# Point defects in crystals that contain silicon: change in volume per atom and distance to the site's neighbours

For this report I calculated the change in volume per atom and distance to the site's neighbours of 11 point defects in crystals that contain silicon, using MACE-MPA-0 in MACE 0.3.16, and the results are gathered in the table below.

| crystal | crystal structure | defect | change in volume (%) | mean distance to neighbours (Å) |
|---|---|---|---|---|
| TiSi | Pnma | 12.5% Ta | 0.577 | 2.64 |
| SiGe | P3m1 | 12.5% Sb | 3.488 | 2.69 |
| Mg2SiO4 | Imma | Ga-doped, cell of 28 atoms | 0.455 | 2.09 |
| PtSi | Pnma | 25% Ge | 2.578 | 2.68 |
| W2Mo3Si3 | Ibam | Bi-doped, cell of 32 atoms | 2.850 | 2.71 |
| CaSi | Cmcm | 6.25% Sb | 1.409 | 2.71 |
| TiCoSi | P-62m | 11.1% Ge | 0.813 | 2.54 |
| Ge2SiN4 | P2_1/m | Sb-doped, cell of 28 atoms | 3.595 | 1.97 |
| PdRuSi4 | R-3m | Ge-doped, cell of 24 atoms | 0.466 | 2.75 |
| Ba5Si3 | P4/ncc | As-doped, cell of 32 atoms | −0.370 | 2.55 |
| In2Si2O7 | C2/m | Ga-doped, cell of 44 atoms | 1.672 | 1.83 |

Sb-doped Ge2SiN4 comes out with the largest change in volume per atom in the table, 3.595 %, whilst As-doped Ba5Si3 has the smallest change in volume per atom, −0.370 %. No clear trend links the change in volume per atom to the distance to the site's neighbours in this set of results. With nearly equal distance to the site's neighbours, 2.69 Å for SiGe with 12.5% Sb and 2.71 Å for CaSi with 6.25% Sb, the two crystals still have a clearly different change in volume per atom, 3.488 % and 1.409 %.